Basal-plane lattice thermal conductivity at 300 K and bulk modulus of crystals that contain arsenic

For 7 crystals that contain arsenic, we calculated the basal-plane lattice thermal conductivity at 300 K and bulk modulus with PET-MAD-S 1.6 in UPET, and the results are collected in the table below.

```
crystal      structure  basal-plane lattice thermal conductivity at 300 K (W/(m K))  bulk modulus (GPa)
Ga2InBi2As       I-4m2                                                         5.40                  44
Ga2InSb2As       I-4m2                                                        12.39                  50
Ga7Sb6As           R3m                                                        23.51                  51
Al4Sb3As           R3m                                                        33.97                  54
Al2GaIn2As5        R3m                                                        22.44                  62
Al3In2As3P2        R3m                                                        27.14                  66
Al5SbAsP3          R3m                                                        38.07                  70
```

Al5SbAsP3 shows the highest bulk modulus in the set, 70 GPa, and Ga2InBi2As the lowest, 44 GPa. Across the table, basal-plane lattice thermal conductivity at 300 K and bulk modulus broadly rise together.

One departure from this trend involves Ga7Sb6As and Al2GaIn2As5: although the basal-plane lattice thermal conductivity at 300 K of Ga7Sb6As is higher (23.51 W/(m K) versus 22.44 W/(m K)), its bulk modulus, 51 GPa, is lower than that of Al2GaIn2As5, 62 GPa. The 4 crystals that contain aluminium have a mean bulk modulus of 63 GPa, compared with 48 GPa for the rest.